Below are 8 crystals that contain aluminium, each with its transverse speed of sound, volume per atom, bulk modulus and estimated Vickers hardness as calculated with MACE-MPA-0 in MACE.

```
crystal           transverse speed of sound (km/s)  volume per atom (Å³)  bulk modulus (GPa)  estimated Vickers hardness (GPa)
AlGaSbP (Pmm2)                                2.83                24.826                65.7                               5.0
AlGaBP3 (Imm2)                                3.66                17.492                87.5                               6.4
AlIn2P3 (P3m1)                                2.90                24.527                77.5                               5.0
AlGa4Sb2As3 (Cm)                              2.40                25.908                54.8                               4.3
Al2Ga2SbP3 (Pm)                               3.19                22.690                78.0                               5.8
AlIn3SbAs2P (Pm)                              2.18                28.514                55.5                               3.5
AlGa2As3 (P3m1)                               2.72                23.542                71.2                               5.1
AlGaInSb3 (Cm)                                2.10                31.759                46.5                               3.4
```

AlGaBP3 marks the lower end of the volume per atom values with 17.492 Å³, and AlGaInSb3 the upper end with 31.759 Å³. Ranking the crystals by volume per atom and by estimated Vickers hardness gives broadly opposite orders, with a larger volume per atom usually meaning a lower estimated Vickers hardness. The 3 crystals that contain indium have a mean volume per atom of 28.267 Å³, the others a mean of 22.892 Å³.